The following values of effective hole mass and Young's modulus were obtained by calculation for 11 crystals of three elements. All calculations used PBE as implemented in CP2K.

| crystal | hole mass (mₑ) | Young's modulus (GPa) |
|---|---|---|
| CsPbCl3 (cubic perovskite) | 0.21 | 25.3 |
| InAlN2 (P4/mmm) | 0.41 | 312.7 |
| KLuS2 (R-3m) | 0.50 | 74.5 |
| Al3SbAs2 (I-4m2) | 0.20 | 90.3 |
| Li4Br3Cl (Pm-3m) | 1.17 | 45.7 |
| ScAlO3 (R3m) | 0.89 | 245.4 |
| CsAlS2 (Fd-3m) | 0.94 | 38.0 |
| GaBiO3 (R32) | 1.14 | 127.4 |
| NbCuO3 (R-3c) | 2.70 | 131.5 |
| SrCaH4 (P4/mmm) | 0.31 | 67.8 |
| LiAg3O2 (R-3m) | 0.63 | 15.3 |

Of all entries, InAlN2 has the highest Young's modulus (312.7 GPa) and LiAg3O2 the lowest (15.3 GPa). The effective hole mass does not follow the Young's modulus in any evident way here.